For 12 crystals of space group I4/mmm that contain carbon I calculated the density and lattice parameter a with optB88-vdW, using CP2K 2026.2, and the following table sets out the results. One column differs from the others: the mean atomic mass is given by the formula, not by the calculations.

| crystal | density (g/cm³) | mean atomic mass (u) | a (Å) |
|---|---|---|---|
| Hf2WC3 | 13.65 | 96.1 | 3.216 |
| Nb2W2C3 | 11.60 | 84.2 | 4.372 |
| Hf2Nb2C3 | 10.30 | 82.7 | 4.563 |
| ZrHf2C3 | 10.51 | 80.7 | 3.304 |
| Hf2TiC3 | 10.32 | 73.5 | 3.227 |
| LuC2 | 8.66 | 66.3 | 3.559 |
| HfTi2CN2 | 8.21 | 52.4 | 3.126 |
| Nb2Si2C3 | 5.72 | 39.7 | 4.259 |
| YC2 | 4.52 | 37.6 | 3.668 |
| Ti2VCN2 | 5.49 | 31.1 | 2.970 |
| CaC2 | 2.24 | 21.4 | 3.866 |
| Li2CN2 | 1.51 | 10.8 | 3.685 |

If there is a connection between density and lattice parameter a in these crystals, the table does not show it clearly.